The table below lists the density of states near the Fermi level and density of 13 crystals that contain nitrogen, as calculated with PBE in the unnamed plane-wave code.

```
crystal            DOS within 0.2 eV of the Fermi level (states/eV per atom)  density (g/cm³)
Nb4WCN4 (R3m)                                                          0.435            9.556
Zn2Co6BN (P4/mmm)                                                      0.916            7.980
Zr4HfC2N3 (Cm)                                                         0.252            8.141
YSc3BN5 (R3m)                                                          0.015            4.635
Nb3Mo2N5 (C2/m)                                                        0.495            8.464
TaWCN (Pmm2)                                                           0.122           15.063
ZrNbN2 (P-6m2)                                                         0.394            7.746
NbVN2 (Pmm2)                                                           0.136            7.258
ZrNb2V2N5 (Imm2)                                                       0.565            7.195
Nb3V2N5 (C2/m)                                                         0.629            7.428
Fe3RuN (C2)                                                            0.892            8.245
WMoN2 (P6_3/mmc)                                                       0.360           12.571
ZrTi3VN5 (I4mm)                                                        0.519            5.880
```

Of all the entries, TaWCN shows the highest density (15.063 g/cm³) and YSc3BN5 the lowest (4.635 g/cm³). The values of the density and the density of states near the Fermi level vary independently of each other in this table, as far as can be seen. Averaged over the 3 crystals that contain tungsten, the density is 12.397 g/cm³. For the remaining crystals the average is 7.297 g/cm³.